# Crystals that contain selenium: calculated density of states near the Fermi level and density

For 14 crystals that contain selenium, the density of states near the Fermi level and density were calculated with LDA using GPAW, and the values are given below.

| crystal | DOS within 0.2 eV of the Fermi level (states/eV per atom) | density (g/cm³) |
|---|---|---|
| Pt3Se4S2 (Cm) | 0.199 | 9.745 |
| GaSe (NiAs type) | 0.277 | 6.253 |
| Cd2TeSe (R-3m) | 0.325 | 7.575 |
| GePbSeC (P3m1) | 0.346 | 8.102 |
| Sc2ZrAs2Se2 (Pmmm) | 0.378 | 5.470 |
| GaSe (rock salt) | 0.384 | 6.354 |
| MgCuSe2 (P-6m2) | 0.422 | 4.870 |
| CuSe2 (Pnnm) | 0.460 | 6.707 |
| ZrWTeSe3 (P3m1) | 0.522 | 8.027 |
| NbSe2 (CdI2 type) | 0.523 | 6.914 |
| NbSe (Pm-3m) | 0.531 | 7.048 |
| NbMoTeSe3 (P3m1) | 0.704 | 7.301 |
| TaSe2 (R3m) | 0.782 | 9.101 |
| Cr2FeSe4 (C2/m) | 0.840 | 7.590 |

The values show no evident connection between the density and the density of states near the Fermi level. The lowest density of states near the Fermi level was calculated for Pt3Se4S2 and the highest for Cr2FeSe4, with values of 0.199 states/eV per atom and 0.840 states/eV per atom respectively.